**Calculated minimum direct gap and effective hole mass of crystals that contain yttrium**

Below are 14 crystals that contain yttrium with their minimum direct gap and effective hole mass. We computed them with PBEsol, using VASP.

| crystal | structure | minimum direct gap (eV) | hole mass (mₑ) |
|---|---|---|---|
| YScSi2O7 | C2 | 4.91 | 2.35 |
| Y2AsPO8 | I-4m2 | 4.22 | 3.46 |
| LaYGa2O6 | Fm-3m | 2.96 | 0.79 |
| YGaIn2O6 | R3 | 2.34 | 1.82 |
| YScGa2O6 | P2_1/c | 2.27 | 1.14 |
| YPS4 | I-4 | 2.10 | 0.56 |
| CsYCdSe3 | Cmcm | 2.07 | 0.44 |
| YBiSbBrO4 | I4/mmm | 1.49 | 0.99 |
| KY3TeSeS3 | P-6 | 1.06 | 0.72 |
| YHfNO2 | Pmma | 1.03 | 0.49 |
| YMgGaSnN4 | Pm | 0.88 | 2.40 |
| YGa4InN6 | P3m1 | 0.76 | 0.60 |
| Y2GaN3 | I4/mmm | 0.69 | 0.36 |
| YSc2AlN4 | I-4m2 | 0.30 | 0.32 |

In effective hole mass, YSc2AlN4 sits at the bottom with 0.32 mₑ. Y2AsPO8 sits at the top with 3.46 mₑ. Where the minimum direct gap is larger, the effective hole mass is usually larger too. Compare LaYGa2O6 and YMgGaSnN4. LaYGa2O6 has a larger minimum direct gap (2.96 eV, against 0.88 eV for YMgGaSnN4), but a smaller effective hole mass (0.79 mₑ, against 2.40 mₑ).